Calculated distance to the site's neighbours and maximum gap near the Fermi level for point defects in crystals that contain sulfur

Using SIESTA 5.4.2 with PBEsol, we computed the distance to the site's neighbours and maximum gap near the Fermi level of 14 point defects in crystals that contain sulfur. The table gives the values.

| crystal | crystal structure | defect | mean distance to neighbours (Å) | max. gap near the Fermi level (eV) |
|---|---|---|---|---|
| Mg3Zn4Se4S3 | Imm2 | 25% P | 2.38 | 1.59 |
| Li2S | antifluorite | Ni-doped, cell of 48 atoms | 2.39 | 1.61 |
| Zn4SeS3 | P3m1 | 8.33% As | 2.40 | 1.49 |
| GeSnSe2S2 | – | 16.7% Ga, sheet | 2.57 | 0.31 |
| Zn4Te2SeS | P3m1 | Cd-doped, cell of 32 atoms | 2.65 | 0.48 |
| TiSn4S10 | – | 10% Cl, sheet | 2.66 | 0.65 |
| MgIn2S4 | I4_1/amd | Sn-doped, cell of 28 atoms | 2.70 | 0.84 |
| Cd2SeS | P3m1 | 25% Cl | 2.72 | 0.66 |
| GeSb2Te2S2 | – | 12.5% Sn, sheet | 2.78 | 0.24 |
| KLaSiS4 | P2_1/m | Y-doped, cell of 28 atoms | 2.79 | 2.39 |
| CdS | zinc blende | Br-doped, cell of 32 atoms | 2.85 | 1.11 |
| CdPbS2 | Pmn2_1 | 12.5% Bi | 2.88 | 0.77 |
| MgPbSeS | Cm | 11.1% Cl, −1.6% biaxial strain in the (11-20) plane | 2.93 | 0.80 |
| Rb2MnS2 | Ibam | 25% Ba | 3.41 | 0.49 |

We found no clear connection between the maximum gap near the Fermi level and the distance to the site's neighbours of these crystals. Of the crystals in the table, Y-doped KLaSiS4 had the largest maximum gap near the Fermi level (2.39 eV) and GeSb2Te2S2 with 12.5% Sn the smallest maximum gap near the Fermi level (0.24 eV).